# Density, formation energy and volume per atom of crystals that contain sulfur

This entry collects calculated values of the density, formation energy and volume per atom for 15 crystals that contain sulfur. All calculations were carried out in UPET 0.3.1 at the PET-OMat-S level.

| crystal | density (g/cm³) | formation energy (eV/atom) | volume per atom (Å³) |
|---|---|---|---|
| Ti2CS (P6_3/mmc) | 4.6 | −1.28 | 12.505 |
| Cr2CuS4 (P2/m) | 4.2 | −0.55 | 16.606 |
| MgCu5S6 (Cm) | 4.0 | −0.35 | 18.492 |
| AgMo6S8 (R-3) | 5.6 | −0.66 | 18.508 |
| Cu3AsS4 (Pmn2_1) | 4.4 | −0.21 | 18.596 |
| NdFeS3 (cubic perovskite) | 5.2 | −0.91 | 18.786 |
| Na4Zn2CS2 (P4/mmm) | 2.9 | −0.04 | 19.328 |
| ZnPbS2 (R-3m) | 6.5 | −0.47 | 21.423 |
| Hg3PbS4 (Pm-3m) | 8.5 | −0.08 | 22.904 |
| Mg3ZnSeS3 (Pmm2) | 2.8 | −1.21 | 23.226 |
| Mg2Pb3SeS4 (Imm2) | 6.0 | −0.80 | 24.235 |
| Zn2Cd5S7 (R3m) | 4.5 | −0.67 | 24.407 |
| Ge2Sn2TeS3 (Pmmm) | 5.1 | −0.22 | 24.497 |
| KCrP2S7 (C2) | 2.3 | −0.57 | 25.082 |
| KYTeS (R3m) | 3.9 | −1.63 | 30.791 |

At the upper end of the density values stands Hg3PbS4, with 8.5 g/cm³. At the lower end stands KCrP2S7, with 2.3 g/cm³. Within this table, the density and the volume per atom show no clear relation to each other. The relation used here is that density equals mean atomic mass divided by volume per atom. Expressed in u and Å³, this ratio is multiplied by 1.6605 to give g/cm³.